Calculations with AM05 in SIESTA 5.4.2 supply the mean nearest-neighbour distance, band gap and lattice parameter c of the 8 crystals of space group R-3 that contain bismuth shown below.

| crystal | mean nearest-neighbour distance (Å) | band gap (eV) | c (Å) |
|---|---|---|---|
| Pd4PtRuBi6 | 2.77 | 0.00 | 16.776 |
| Li2NbBiSe6 | 2.61 | 0.00 | 19.481 |
| LiBiCl6 | 2.56 | 0.22 | 17.159 |
| Li2NbBiS6 | 2.47 | 0.00 | 18.439 |
| La2AlBiO6 | 2.07 | 1.94 | 13.679 |
| LiBiF6 | 2.04 | 2.18 | 14.279 |
| Sc2AlBiO6 | 2.01 | 2.86 | 13.939 |
| Li2NbBiO6 | 1.99 | 1.05 | 14.507 |

In general, a larger lattice parameter c is accompanied by a smaller band gap, though the relation is not strict. The tendency does not hold for LiBiCl6 and Pd4PtRuBi6. With a lattice parameter c of 17.159 Å, LiBiCl6 lies above Pd4PtRuBi6 at 16.776 Å, yet the band gap of LiBiCl6 is larger, with 0.22 eV against 0.00 eV. The values of lattice parameter c lie between 13.679 Å, found for La2AlBiO6, and 19.481 Å, found for Li2NbBiSe6.